Table of crystals that contain lithium with formation energy and maximum atomic spin moment

Below are 12 crystals that contain lithium. The columns give their formation energy and maximum atomic spin moment. These values come from PBEsol calculations in SIESTA 5.4.2. The mean atomic mass does not come from the calculations. The formula fixes it.

| crystal | structure | formation energy (eV/atom) | max. spin moment of an atom (μB) | mean atomic mass (u) |
|---|---|---|---|---|
| LiFe6Ge3Sn | R3m | −0.076 | 1.99 | 61.69 |
| Li2VSe2 | Fmm2 | −0.739 | 2.72 | 44.55 |
| Li2VSe2 | I222 | −0.806 | 2.20 | 44.55 |
| Li2Mn2AsP | P4mm | −0.536 | 2.96 | 38.28 |
| NaLiMn4S8 | F-43m | −0.835 | 2.48 | 36.15 |
| Li2Ni3SbO8 | R-3m | −1.276 | 0.74 | 31.41 |
| Li3Fe3PdO8 | R-3m | −1.421 | 3.85 | 28.18 |
| Li2MoF6 | P4_2/mnm | −2.799 | 1.63 | 24.87 |
| Li12ReMoN8 | P-4m2 | −0.876 | 0.49 | 21.70 |
| Li4ZnFeO4 | P-3m1 | −1.636 | 3.49 | 21.30 |
| Li2MnF6 | P4_2/mnm | −2.795 | 2.62 | 20.31 |
| Li2CrF6 | P4_2/mnm | −2.848 | 1.84 | 19.98 |

Li3Fe3PdO8 has the largest maximum atomic spin moment in the table, at 3.85 μB. Li12ReMoN8 has the smallest, at 0.49 μB. No clear link between the maximum atomic spin moment and the formation energy appears in this table.